Using PBEsol in the unnamed code, we obtain the minimum optical phonon frequency, birefringence and mean nearest-neighbour distance of 6 crystals that contain oxygen. The table below lists the results.

| crystal | min. optical phonon at Γ (cm⁻¹) | birefringence, extraordinary less ordinary index | mean nearest-neighbour distance (Å) |
|---|---|---|---|
| SiO2 (rutile) | 215.89 | 0.05 | 1.766 |
| GeO2 (rutile) | 148.57 | 0.07 | 1.884 |
| ZnAlGaO4 (R3m) | 103.62 | 0.04 | 1.924 |
| RbReO4 (I4_1/a) | 42.07 | 0.03 | 1.930 |
| LiTaO3 (R3c) | 138.52 | 0.02 | 1.940 |
| K2TaNbO6 (Fm-3m) | -116.32 | 0.00 | 2.158 |

Crystals with a larger mean nearest-neighbour distance tend to have a lower birefringence, though the relation is not strict. The tendency does not hold for GeO2 and SiO2. With 1.884 Å against 1.766 Å, GeO2 has the larger mean nearest-neighbour distance, yet its birefringence is higher: 0.07 against 0.05. The birefringence ranges from 0.00 for K2TaNbO6 to 0.07 for GeO2. A negative value in this table stands for an imaginary frequency, and it indicates that the structure does not remain stable in this form.